For 6 sheets that contain tellurium, we calculated electron affinity, ionisation energy and band gap with r2SCAN, using VASP. The results are given in the following table. Before these calculations, all structures were relaxed with PBE+D3(BJ).

```
crystal                            form  electron affinity (eV)  ionisation energy (eV)  band gap (eV)
Bi2Te2Se           parallel, Te over Bi                     4.4                    5.30          0.876
InTe      turned 180°, Te over a hollow                     3.9                    5.18          1.276
Bi2Te3                         2 layers                     4.3                    5.09          0.785
Sb2Te3                     single layer                     4.0                    4.99          0.964
PtTe2           turned 180°, Te over Te                     4.3                    4.74          0.439
WMoTeSe3                       2 layers                     3.6                    4.64          1.002
```

The band gap ranges from 0.439 eV for PtTe2 to 1.276 eV for InTe. The electron affinity and the band gap tend to move in opposite directions: a larger electron affinity usually comes with a smaller band gap. An exception is found in Bi2Te2Se and PtTe2. The electron affinity is 4.4 eV for Bi2Te2Se and 4.3 eV for PtTe2, so Bi2Te2Se has the larger electron affinity, while its band gap, 0.876 eV, is larger than that of PtTe2, 0.439 eV.